# Table of Fermi velocity, lattice parameter a, degree of spin polarisation near the Fermi level and lattice parameter b for crystals of space group Pmmm

Calculations with PBE in SIESTA 5.4.2 gave the Fermi velocity, lattice parameter a, degree of spin polarisation near the Fermi level and lattice parameter b of 11 crystals of space group Pmmm. The table shows the results.

```json
[
  {"crystal": "CoNiPdPt", "mean Fermi velocity (×10⁵ m/s)": 2.603, "a (Å)": 3.65, "degree of spin polarisation (%)": 73, "b (Å)": 3.812},
  {"crystal": "CoNiCuPt", "mean Fermi velocity (×10⁵ m/s)": 2.304, "a (Å)": 3.62, "degree of spin polarisation (%)": 73, "b (Å)": 3.718},
  {"crystal": "CaFeSO", "mean Fermi velocity (×10⁵ m/s)": 3.413, "a (Å)": 3.70, "degree of spin polarisation (%)": 71, "b (Å)": 3.942},
  {"crystal": "CoCu3", "mean Fermi velocity (×10⁵ m/s)": 3.013, "a (Å)": 2.49, "degree of spin polarisation (%)": 65, "b (Å)": 3.663},
  {"crystal": "LiFeNiPt", "mean Fermi velocity (×10⁵ m/s)": 3.400, "a (Å)": 3.29, "degree of spin polarisation (%)": 64, "b (Å)": 3.799},
  {"crystal": "MnFeNi2", "mean Fermi velocity (×10⁵ m/s)": 3.259, "a (Å)": 2.64, "degree of spin polarisation (%)": 55, "b (Å)": 3.389},
  {"crystal": "Fe2NiPt", "mean Fermi velocity (×10⁵ m/s)": 4.214, "a (Å)": 2.66, "degree of spin polarisation (%)": 52, "b (Å)": 3.671},
  {"crystal": "CaMnSO", "mean Fermi velocity (×10⁵ m/s)": 3.726, "a (Å)": 3.71, "degree of spin polarisation (%)": 46, "b (Å)": 3.976},
  {"crystal": "TaCoNiIr", "mean Fermi velocity (×10⁵ m/s)": 2.755, "a (Å)": 3.71, "degree of spin polarisation (%)": 45, "b (Å)": 3.737},
  {"crystal": "FeNiPdRh", "mean Fermi velocity (×10⁵ m/s)": 3.562, "a (Å)": 3.63, "degree of spin polarisation (%)": 24, "b (Å)": 3.782},
  {"crystal": "CoIr3", "mean Fermi velocity (×10⁵ m/s)": 3.988, "a (Å)": 2.71, "degree of spin polarisation (%)": 7, "b (Å)": 3.763}
]
```

- Crystals that contain platinum number 4. On average their degree of spin polarisation near the Fermi level is 66 %, against 45 % for the others.
- There is an inverse trend between the degree of spin polarisation near the Fermi level and the Fermi velocity. Crystals with a higher degree of spin polarisation near the Fermi level mostly show a lower Fermi velocity.
- An exception is CaFeSO. Its degree of spin polarisation near the Fermi level of 71 % is higher than the 45 % of TaCoNiIr. Its Fermi velocity of 3.413 ×10⁵ m/s is higher than the 2.755 ×10⁵ m/s of TaCoNiIr.